### Computed minimum direct gaps across crystals that contain yttrium

Calculated with PBE0 in VASP 6.6.1, the minimum direct gaps of 9 crystals that contain yttrium are collected in the table below. Structures used here had been relaxed beforehand with PBE. The mean atomic mass is not a calculated result. It follows directly from the formula.

```
crystal                   mean atomic mass (u)  minimum direct gap (eV)
LaYCr2O6 (R3)                             42.8                    5.213
YAlO3 (P6_3/mmc)                          32.8                    6.260
Y2Sc3InN6 (C2/m)                          42.6                    3.181
YAlO3 (cubic perovskite)                  32.8                    5.785
YSc2InN4 (Cmmm)                           43.7                    2.552
Y3Sc4InN8 (Pm)                            42.1                    2.238
YSc2N3 (Immm)                             36.8                    2.307
Y2TeO2 (I4/mmm)                           67.5                    3.789
LaYO3 (P3m1)                              55.2                    6.785
```

The largest minimum direct gap in the table belongs to LaYO3 (6.785 eV), the smallest to Y3Sc4InN8 (2.238 eV). Sorting by minimum direct gap does not bring the mean atomic masses into any recognisable pattern. Splitting the table, the 5 crystals that contain oxygen average 5.566 eV in minimum direct gap, while the remaining ones average 2.570 eV.